Calculated values (PBEsol+D3, SIESTA) of the bulk modulus, lattice parameter a, elastic constant C33 and formation energy are tabulated for 9 crystals of space group P3m1.

```
crystal,bulk modulus (GPa),a (Å),C33 (GPa),formation energy (eV/atom)
MgGeN2,132.24,3.2149,279.5,-0.6635
Al3SbAsP,69.10,4.0759,138.2,-0.3176
Al2SbAs,63.46,4.1738,135.4,-0.2354
Cd4TeS3,66.22,4.1738,101.2,-0.5881
MgZnSe2,63.20,4.0930,99.8,-0.8830
CdHgSeS,71.74,4.2059,89.6,-0.4700
Mg4TeS3,53.10,4.1409,74.6,-1.3275
Al4Se3S,36.67,3.6803,45.0,-0.7705
GaIn3Se4,33.43,3.9542,44.0,-0.5213
```

The elastic constant C33 of MgGeN2, 279.5 GPa, is the highest elastic constant C33 in the table. At the other end stands GaIn3Se4 with 44.0 GPa. Where the elastic constant C33 is higher, the bulk modulus is mostly higher too. Against the tendency, the bulk modulus of Al2SbAs is lower than that of CdHgSeS (63.46 GPa against 71.74 GPa), although Al2SbAs has the higher elastic constant C33 (135.4 GPa against 89.6 GPa). Mean elastic constant C33: 69.6 GPa for the 4 crystals that contain selenium, 145.8 GPa for all others.